**Computed band gaps of crystals that contain bromine**

Calculations with PBEsol in the unnamed plane-wave code gave band gaps for 9 crystals that contain bromine. The table collects the results. The column of mean atomic mass needs no calculation. The formula fixes it.

<table>
<tr><th>crystal</th><th>band gap (eV)</th><th>mean atomic mass (u)</th></tr>
<tr><td>BaBrF (P4/nmm)</td><td>4.67</td><td>79</td></tr>
<tr><td>SrBr2 (anatase)</td><td>4.64</td><td>82</td></tr>
<tr><td>Li2MgBr4 (Cmmm)</td><td>4.52</td><td>51</td></tr>
<tr><td>NH4Br (P-43m)</td><td>4.18</td><td>16</td></tr>
<tr><td>Cs2IBr (R-3m)</td><td>3.92</td><td>118</td></tr>
<tr><td>CdBr2 (R-3m)</td><td>2.86</td><td>91</td></tr>
<tr><td>SnBr2 (P-3m1)</td><td>1.78</td><td>93</td></tr>
<tr><td>Ir3BBr (Pm-3m)</td><td>0.00</td><td>133</td></tr>
<tr><td>Ce3CoBr3 (Pm-3m)</td><td>0.00</td><td>103</td></tr>
</table>

The table shows a tendency. As the mean atomic mass grows, the band gap mostly falls. Compare BaBrF with NH4Br. The mean atomic mass of BaBrF is higher: 79 u against 16 u. The band gap of BaBrF is larger: 4.67 eV against 4.18 eV. Another departure from the tendency involves Cs2IBr and SnBr2. Of the two, Cs2IBr has the higher mean atomic mass (118 u versus 93 u). Its band gap is larger, however, with 3.92 eV versus 1.78 eV for SnBr2.